The table lists the density of states near the Fermi level and substitution energy of 9 boron-doped crystals. All values were calculated with PBE in GPAW.

```json
[
  {"crystal": "WSi2C3", "crystal structure": "P3m1", "defect": "B-doped, cell of 48 atoms", "DOS within 0.4 eV of the Fermi level (states/eV per atom)": 0.283, "substitution energy (eV)": 1.39},
  {"crystal": "Hf3TaC4", "crystal structure": "R-3m", "defect": "B-doped, cell of 32 atoms", "DOS within 0.4 eV of the Fermi level (states/eV per atom)": 0.220, "substitution energy (eV)": 1.17},
  {"crystal": "Si5Ge3C2", "crystal structure": "R3m", "defect": "B-doped, cell of 30 atoms", "DOS within 0.4 eV of the Fermi level (states/eV per atom)": 0.190, "substitution energy (eV)": 1.15},
  {"crystal": "Ge", "crystal structure": "Ia-3", "defect": "B-doped, cell of 32 atoms", "DOS within 0.4 eV of the Fermi level (states/eV per atom)": 0.193, "substitution energy (eV)": 0.96},
  {"crystal": "GeSn2C", "crystal structure": "Cm", "defect": "B-doped, cell of 36 atoms", "DOS within 0.4 eV of the Fermi level (states/eV per atom)": 0.163, "substitution energy (eV)": 0.17},
  {"crystal": "Si3GeC2", "crystal structure": "I-4m2", "defect": "B-doped, cell of 30 atoms", "DOS within 0.4 eV of the Fermi level (states/eV per atom)": 0.182, "substitution energy (eV)": -0.65},
  {"crystal": "Si5C", "crystal structure": "P3m1", "defect": "B-doped, cell of 24 atoms", "DOS within 0.4 eV of the Fermi level (states/eV per atom)": 0.114, "substitution energy (eV)": -0.99},
  {"crystal": "Si3GeSnC3", "crystal structure": "P3m1", "defect": "B-doped, cell of 32 atoms", "DOS within 0.4 eV of the Fermi level (states/eV per atom)": 0.089, "substitution energy (eV)": -1.48},
  {"crystal": "SiC", "crystal structure": "Cm", "defect": "B-doped, cell of 30 atoms", "DOS within 0.4 eV of the Fermi level (states/eV per atom)": 0.076, "substitution energy (eV)": -1.95}
]
```

- In substitution energy, B-doped WSi2C3 leads the table with 1.39 eV. B-doped SiC comes last with -1.95 eV.
- In most pairs of crystals, the one with the higher substitution energy also has the higher density of states near the Fermi level.
- Check B-doped Si5Ge3C2 and B-doped Ge for yourself. B-doped Si5Ge3C2 has the higher substitution energy (1.15 eV, against 0.96 eV for B-doped Ge), yet its density of states near the Fermi level (0.190 states/eV per atom) is lower than that of B-doped Ge (0.193 states/eV per atom).
- The crystals that contain silicon number 6. They have a mean substitution energy of -0.42 eV. For the rest it is 0.77 eV.

The defects are neutral. Their energies are for atoms exchanged with the pure elements.